Here we compare 6 films with (100) faces in terms of their electron affinity, minimum direct gap and ionisation energy. The values were computed with MS2, using VASP. The crystal structures had been relaxed beforehand with r2SCAN.

\begin{tabular}{lrrrrr}
\hline
crystal & crystal structure & film & electron affinity (eV) & minimum direct gap (eV) & ionisation energy (eV) \\
\hline
CaSO4(100) & Cmcm & 10.5 Å & 1.51 & 6.211 & 7.61 \\
SiO2(100) & P4\_12\_12 & 7.6 Å & 1.96 & 6.134 & 8.09 \\
YSc4N5(100) & I4/m & 14.4 Å & 2.98 & 0.927 & 3.53 \\
HfSi4C5(100) & I-4 & 10.6 Å & 4.89 & 0.331 & 5.07 \\
HfSnO4(100) & Cmmm & 13.5 Å & 5.85 & 1.861 & 7.59 \\
MgSb2O6(100) & P4\_2/mnm & 4.7 Å & 6.11 & 2.172 & 8.28 \\
\hline
\end{tabular}

The minimum direct gap and the ionisation energy broadly go together: where the minimum direct gap is larger, the ionisation energy is usually higher as well. Compare CaSO4(100) with MgSb2O6(100). Although CaSO4(100) has the larger minimum direct gap (6.211 eV versus 2.172 eV), its ionisation energy of 7.61 eV is lower than that of MgSb2O6(100), which is 8.28 eV. Of the crystals in the table, MgSb2O6(100) has the highest ionisation energy, at 8.28 eV, and YSc4N5(100) the lowest, at 3.53 eV.